## Elastic constant C44 and elastic constant C33 of crystals that contain aluminium

Here we collect 13 crystals that contain aluminium. For each, the elastic constant C44 and elastic constant C33 were calculated with PBEsol, using the unnamed code.

| crystal | structure | C44 (GPa) | C33 (GPa) |
|---|---|---|---|
| AlGaAu2O4 | R-3m | 31.68 | 480.8 |
| TiTaAlRu | P4mm | 77.20 | 158.6 |
| AlGa2Sb3 | I-4m2 | 38.52 | 81.1 |
| GaAl3As4 | P3m1 | 31.59 | 148.9 |
| TiAlCN | R3m | 134.45 | 517.6 |
| Al4Bi3Sb | I4mm | 19.04 | 22.5 |
| Al2GaIn2N5 | R3m | 64.18 | 354.6 |
| AlAu2 | I4/mmm | 49.02 | 218.2 |
| Al2InN3 | P-3m1 | 138.11 | 531.0 |
| NbAl | P4/mmm | 111.31 | 221.3 |
| TiAlPt2 | P4/mmm | 116.21 | 285.4 |
| Al3SiC2 | P6_3/mmc | 41.54 | 228.6 |
| Y2Sc5AlN8 | P4/mmm | 148.20 | 413.4 |

There is a general tendency for the elastic constant C44 to be higher in crystals whose elastic constant C33 is higher. An exception appears with AlGaAu2O4 and TiTaAlRu. The elastic constant C44 of AlGaAu2O4 is lower (31.68 GPa, against 77.20 GPa for TiTaAlRu), even though AlGaAu2O4 has the higher elastic constant C33 (480.8 GPa, against 158.6 GPa).

The mean elastic constant C33 is 454.1 GPa among the 4 crystals that contain nitrogen and 205.0 GPa among the rest. Although AlAu2 and NbAl share nearly the same elastic constant C33, 218.2 GPa and 221.3 GPa, they differ clearly in elastic constant C44, which is 49.02 GPa for AlAu2 and 111.31 GPa for NbAl. Al2InN3 has the highest elastic constant C33 of the table, 531.0 GPa. At the other end is Al4Bi3Sb, with 22.5 GPa.